### Computed bulk modulus, shear modulus and volume per atom for crystals with the rock-salt structure

For 10 crystals with the rock-salt structure, the bulk modulus, shear modulus and volume per atom were calculated with PBE+D4 using CP2K 2026.2. The results are tabulated below. The mean atomic masses were derived from the formulas alone.

| crystal | bulk modulus (GPa) | mean atomic mass (u) | shear modulus (GPa) | volume per atom (Å³) |
|---|---|---|---|---|
| MgTe | 49.1 | 76.0 | 37 | 26.2 |
| LaBi | 52.6 | 173.9 | 29 | 35.9 |
| LaSb | 57.2 | 130.3 | 32 | 34.1 |
| CdSe | 66.8 | 95.7 | 32 | 23.0 |
| LaAs | 70.5 | 106.9 | 44 | 29.0 |
| LaP | 77.7 | 84.9 | 48 | 27.1 |
| InP | 82.8 | 72.9 | 42 | 20.6 |
| GaP | 98.5 | 50.3 | 38 | 16.6 |
| LaN | 127.3 | 76.5 | 74 | 18.5 |
| InN | 168.4 | 64.4 | 102 | 12.9 |

The mean atomic mass mostly rose with the volume per atom across the table. MgTe (volume per atom 26.2 Å³, mean atomic mass 76.0 u) and CdSe (volume per atom 23.0 Å³, mean atomic mass 95.7 u) did not fit: the crystal with the larger volume per atom had the lower mean atomic mass. LaBi had the largest volume per atom, at 35.9 Å³, and InN the smallest, at 12.9 Å³. The mean volume per atom was 28.9 Å³ for the 5 crystals that contain lanthanum and 19.9 Å³ for all other entries.